### A table of band gaps for crystals of space group I-42d

Here we summarize PBEsol calculations in SIESTA of the band gaps for 10 crystals of space group I-42d. We took the structures as relaxed with PBE and did not relax them again. The column with the mean atomic mass needs no calculation, since it follows from the formula.

```
crystal  mean atomic mass (u)  band gap (eV)
Mg2SiO4                 20.10          4.077
Ge2SiN4                 32.77          2.239
CuBS2                   34.62          1.738
Cd2SiO4                 45.27          1.531
MgGeP2                  39.72          1.439
MgSnP2                  51.24          1.200
ScCuSe2                 66.61          1.135
AlCuSe2                 62.12          0.950
Si2PbN4                 45.63          0.806
Ge2SnN4                 45.71          0.758
```

In this table, Mg2SiO4 has the largest band gap, at 4.077 eV, and Ge2SnN4 the smallest, at 0.758 eV. As a rule, the band gap is smaller where the mean atomic mass is higher, with some exceptions. Compare ScCuSe2 and Ge2SnN4. The mean atomic mass is higher for ScCuSe2 (66.61 u against 45.71 u), but the band gap of ScCuSe2 is larger (1.135 eV against 0.758 eV), contrary to the trend. A second exception is MgSnP2 against Si2PbN4: MgSnP2 has the higher mean atomic mass (51.24 u against 45.63 u), yet its band gap of 1.200 eV is larger than the 0.806 eV of Si2PbN4.